Table of outward shift of the neighbours and maximum gap near the Fermi level, calculated with PBE in the unnamed code, covering 13 point defects in crystals that contain lutetium.

```
crystal	crystal structure	defect	mean outward shift of neighbours (Å)	max. gap near the Fermi level (eV)
LuHS	P4/nmm	S vacancy, cell of 23 atoms	0.0	0.90
NaLuSeS	I4_1md	S vacancy, cell of 31 atoms	0.0	1.46
La2Lu2Y2O9	P3m1	O vacancy (next to 1 Lu and 3 Y), cell of 44 atoms	0.0	1.93
LuGaIn2O6	R3	In-on-Ga antisite, cell of 40 atoms	0.1	1.94
Lu4NbAlO10	Cc	O vacancy (site 5 of 10), cell of 31 atoms	0.1	2.00
LuYSe2F2	R-3m	Lu vacancy, cell of 23 atoms	0.1	2.09
RbLuSO	R3m	Lu vacancy, cell of 27 atoms	0.6	2.25
Lu2TaNbO8	P2	O vacancy (site 4 of 4), cell of 23 atoms	-0.1	2.60
LuVO4	I4_1/amd	Lu vacancy, cell of 35 atoms	0.1	2.79
LuAl2GaO6	R3	O vacancy (site 1 of 2), cell of 39 atoms	-0.1	3.03
LuScTa2O8	C2	Ta vacancy (site 2 of 2), cell of 23 atoms	0.2	3.18
LuScSi2O7	C2	O vacancy (site 3 of 4), cell of 32 atoms	-0.3	3.73
LuYAl2O6	Imm2	Lu vacancy, cell of 39 atoms	0.2	4.67
```

Sorting by maximum gap near the Fermi level does not put the outward shift of the neighbours in any recognisable order. Of all entries, the Lu vacancy in LuYAl2O6 shows the largest maximum gap near the Fermi level (4.67 eV) and the S vacancy in LuHS the smallest (0.90 eV).